# Films that contain arsenic: band gap, mean nearest-neighbour distance and surface energy

The table below lists band gap, mean nearest-neighbour distance and surface energy for 12 films that contain arsenic, all calculated at the r2SCAN level with VASP.

| crystal | crystal structure | film | band gap (eV) | mean nearest-neighbour distance (Å) | surface energy (J/m²) |
|---|---|---|---|---|---|
| V2AsC(11-20) | P6_3/mmc | 4.6 Å | 0.00 | 2.106 | 2.305 |
| BAs(110) | zinc blende | 11.8 Å | 0.43 | 2.045 | 1.596 |
| LiRh2As(110) | Heusler | 10.3 Å | 0.00 | 2.502 | 1.022 |
| Cu2As(100) | P4/nmm | 5.6 Å | 0.00 | 2.365 | 0.930 |
| AlGa2As2P(010) | Cm | 5.9 Å | 0.64 | 2.378 | 0.874 |
| Al4SbAs3(010) | Cm | 8.2 Å | 1.36 | 2.459 | 0.748 |
| MgSiAs2(110) | I-42d | 8.4 Å | 1.11 | 2.380 | 0.740 |
| GaAlAs2(010) | Cm | 8.0 Å | 1.92 | 2.421 | 0.696 |
| Ga6SbAs5(10-10) | P31m | 18.2 Å | 1.07 | 2.456 | 0.617 |
| In3SbAsP(010) | Cm | 8.9 Å | 1.28 | 2.602 | 0.524 |
| AlIn2Sb2As(010) | Imm2 | 13.2 Å | 0.80 | 2.636 | 0.465 |
| Tl3AsSe2S(010) | Cm | 14.4 Å | 1.34 | 2.630 | 0.235 |

Ranked by mean nearest-neighbour distance, AlIn2Sb2As(010) stands at the top with 2.636 Å and BAs(110) at the bottom with 2.045 Å. Crystals with a larger mean nearest-neighbour distance mostly have a lower surface energy, though not in every case. The trend does not hold for LiRh2As(110) and MgSiAs2(110). Although LiRh2As(110) has the larger mean nearest-neighbour distance (2.502 Å against 2.380 Å), its surface energy is higher: 1.022 J/m² against 0.740 J/m².